### Results for films that contain molybdenum: work function and density of states near the Fermi level

This table holds the work function and density of states near the Fermi level of 7 films that contain molybdenum. All values were computed in GPAW 26.7.0 at the WC level. Before these calculations, the structures had been relaxed with r2SCAN.

| crystal | crystal structure | film | work function (eV) | DOS within 0.2 eV of the Fermi level (states/eV per atom) |
|---|---|---|---|---|
| WMoSi4(100) | Cmmm | 9.0 Å | 4.37 | 0.468 |
| AlMoB(001) | Cmcm | 7.7 Å | 4.43 | 0.508 |
| Ta2W2Mo(010) | Cm | 4.5 Å | 4.65 | 1.192 |
| NiRuMo(100) | C2/m | 9.3 Å | 4.52 | 1.039 |
| MoAs2(110) | C2/m | 12.1 Å | 4.80 | 0.591 |
| W2MoSi6(100) | C2/m | 7.8 Å | 4.50 | 0.569 |
| WMoSi3Ge(010) | Amm2 | 9.1 Å | 4.38 | 0.467 |

The density of states near the Fermi level and the work function tend to go together. A higher density of states near the Fermi level usually comes with a larger work function. Compare WMoSi4(100) and WMoSi3Ge(010): the density of states near the Fermi level is 0.468 states/eV per atom for WMoSi4(100) and 0.467 states/eV per atom for WMoSi3Ge(010), while the work function is 4.37 eV and 4.38 eV. So here the higher density of states near the Fermi level goes with the smaller work function. The 3 crystals that contain silicon have a mean density of states near the Fermi level of 0.501 states/eV per atom, the others one of 0.833 states/eV per atom. No crystal here has a density of states near the Fermi level above that of Ta2W2Mo(010), which is 1.192 states/eV per atom, and none has one below that of WMoSi3Ge(010), which is 0.467 states/eV per atom.